This table gathers calculated minimum direct gaps for 11 crystals that contain indium. The calculations were done in ABINIT 10.8.3 with AM05. Before these calculations, the structures were relaxed with a different method, PBEsol. The mean atomic mass in the table is not a result of the calculations. It follows directly from the formula.

```
crystal	minimum direct gap (eV)	mean atomic mass (u)
InAlSb2 (R3m)	0.4	96.3
InP (zinc blende)	0.6	72.9
AlGaInAs3 (P3m1)	0.2	72.7
AlInAsP (Pmm2)	1.1	61.9
AlIn3N4 (P3m1)	0.3	53.4
AlGaInP3 (P3m1)	1.1	50.7
AlIn2Cu3O6 (C2/m)	1.3	45.3
ScGaInN3 (P3m1)	1.8	45.3
YSc4InN6 (Cm)	1.1	39.0
InPO4 (I4_1/amd)	3.1	35.0
Sc4AlInN6 (Cm)	1.3	33.8
```

- As a rule of thumb for this table, the mean atomic mass is lower in crystals whose minimum direct gap is larger.
- InAlSb2 and AlGaInAs3 go against this. Although InAlSb2 has the larger minimum direct gap of the two, 0.4 eV against 0.2 eV, its mean atomic mass is higher, 96.3 u against 72.7 u.
- Averaged over the 7 crystals that contain aluminium, the minimum direct gap is 0.8 eV. For the rest it is 1.7 eV.